Below are 13 crystals that contain aluminium with their formation energy and effective electron mass, calculated with PBEsol using GPAW 26.7.0.

```
crystal              formation energy (eV/atom)  electron mass (mₑ)
AlIn5As2P4 (Cm)                         −0.2513                0.04
AlIn4As2P3 (Cm)                         −0.2685                0.05
Al2GeSe (I-42d)                         −0.3058                0.32
Al3In3As5P (Cm)                         −0.3133                0.06
AlGa5As6 (P3m1)                         −0.3295                0.03
Al4GaInAs6 (C222)                       −0.3666                0.08
Al2InAsP2 (P3m1)                        −0.4045                0.34
Al3Ga5Te2Se2S4 (P1)                     −0.5149                0.66
GaAlN2 (Cm)                             −0.9872                0.25
AlN (wurtzite)                          −1.4467                0.30
LiLu4AlSe8 (F-43m)                      −1.5411                0.26
Al4As3PO16 (I-4)                        −2.1155                0.63
Al2O3 (R-3c)                            −3.0653                0.38
```

On the whole, the effective electron mass drops as the formation energy rises, though not in every case. Al2GeSe and Al4GaInAs6 run the other way. The formation energy of Al2GeSe, at −0.3058 eV/atom, is higher than the −0.3666 eV/atom of Al4GaInAs6, yet the effective electron mass of Al2GeSe is larger, at 0.32 mₑ against 0.08 mₑ. Al2InAsP2 and LiLu4AlSe8 break the pattern too. With −0.4045 eV/atom, Al2InAsP2 has the higher formation energy of the two, while LiLu4AlSe8 has −1.5411 eV/atom. Even so, Al2InAsP2 has the larger effective electron mass: 0.34 mₑ, compared with 0.26 mₑ for LiLu4AlSe8. Of all entries, AlIn5As2P4 has the highest formation energy (−0.2513 eV/atom) and Al2O3 the lowest formation energy (−3.0653 eV/atom). Averaged over the 5 crystals that contain indium, the formation energy is −0.3208 eV/atom. For the others it is −1.2883 eV/atom.